## Calculated minimum optical phonon frequency, bulk modulus and Young's modulus, crystals that contain niobium

For 17 crystals that contain niobium I ran MACE-MPA-0 calculations in MACE 0.3.16. The table gives the resulting minimum optical phonon frequency, bulk modulus and Young's modulus.

| crystal | structure | min. optical phonon at Γ (cm⁻¹) | bulk modulus (GPa) | Young's modulus (GPa) |
|---|---|---|---|---|
| ScNbB2 | Pmn2_1 | 165 | 189.80 | 316.3 |
| Ta5NbV2S12 | P321 | 58 | 100.79 | 178.6 |
| TaNbAl2O8 | C2/m | -64 | 198.81 | 270.2 |
| TaNb2C3 | Cmmm | 114 | 352.33 | 488.4 |
| HfNb3S8 | Cmmm | 60 | 89.75 | 104.9 |
| MgNb2O6 | C2/m | -98 | 100.85 | 113.4 |
| TiNbSe4 | Pmn2_1 | 60 | 50.91 | 99.4 |
| BaSr2Nb3O9 | P4/mmm | 46 | 165.91 | 192.4 |
| NbAlO4 | Pbcn | 69 | 208.03 | 239.2 |
| TaNb2VC4 | R3m | 99 | 320.51 | 468.7 |
| Sr2ScNbO6 | Amm2 | 53 | 122.99 | 152.2 |
| Ta5NbN3 | Cm | 98 | 298.42 | 279.9 |
| TaNb3Sb2As2 | Cm | 88 | 160.06 | 208.0 |
| TiNb2N3 | Immm | 40 | 287.24 | 282.3 |
| Nb6AlPt | Pm-3 | 68 | 174.67 | 212.5 |
| La3Y3TaNbS14 | P1 | 36 | 54.50 | 59.8 |
| TaNb3As2P2 | Cm | 109 | 196.73 | 272.6 |

The Young's modulus and the bulk modulus tend to rise together in this table. Compare ScNbB2 and NbAlO4. The Young's modulus of ScNbB2 is higher (316.3 GPa against 239.2 GPa), but its bulk modulus, 189.80 GPa, is lower than that of NbAlO4, 208.03 GPa. The Young's modulus ranges from 59.8 GPa for La3Y3TaNbS14 to 488.4 GPa for TaNb2C3. I report imaginary phonon frequencies as negative numbers here. Any such entry shows that the structure is not stable as given.